Below are 11 tin vacancies with their defect formation energy and maximum shift of a host atom. I computed every value in VASP 6.6.1 at the r2SCAN level.

\begin{tabular}{lrrrr}
\hline
crystal & crystal structure & defect & defect formation energy (eV) & max. shift of a host atom (Å) \\
\hline
Ba2ZrSnO6 & Fm-3m & Sn vacancy, cell of 39 atoms & 11.935 & 0.098 \\
Rb2Sn2O3 & R-3m & Sn vacancy, cell of 27 atoms & 4.631 & 0.388 \\
SnSiO4 & Pc & Sn vacancy, cell of 23 atoms & 10.045 & 1.283 \\
SiSn & Imm2 & Sn vacancy (site 1 of 3), cell of 29 atoms & 1.512 & 2.583 \\
Si2Ge2SnC & P3m1 & Sn vacancy, cell of 23 atoms & 4.018 & 0.337 \\
GeSn3O8 & Immm & Sn vacancy (site 2 of 2), cell of 23 atoms & 12.120 & 0.368 \\
Si4Ge3Sn & Pmm2 & Sn vacancy, cell of 31 atoms & 3.075 & 0.632 \\
CdSnTeSe & R3m & Sn vacancy, cell of 27 atoms & 0.415 & 0.161 \\
Sr2SnS4 & Ama2 & Sn vacancy, cell of 27 atoms & 3.875 & 2.684 \\
Hf2SnC & P6\_3/mmc & Sn vacancy, cell of 31 atoms & 2.248 & 0.063 \\
ZrTiPt2Sn2 & R3m & Sn vacancy (4-fold site), cell of 23 atoms & 4.248 & 0.069 \\
\hline
\end{tabular}

Of all the crystals here, the Sn vacancy in Sr2SnS4 has the largest maximum shift of a host atom (2.684 Å) and the Sn vacancy in Hf2SnC the smallest maximum shift of a host atom (0.063 Å). I could not find a clear link between the maximum shift of a host atom and the defect formation energy in these data. For the defects, the charge is zero and the reference for exchanged atoms is the pure elements.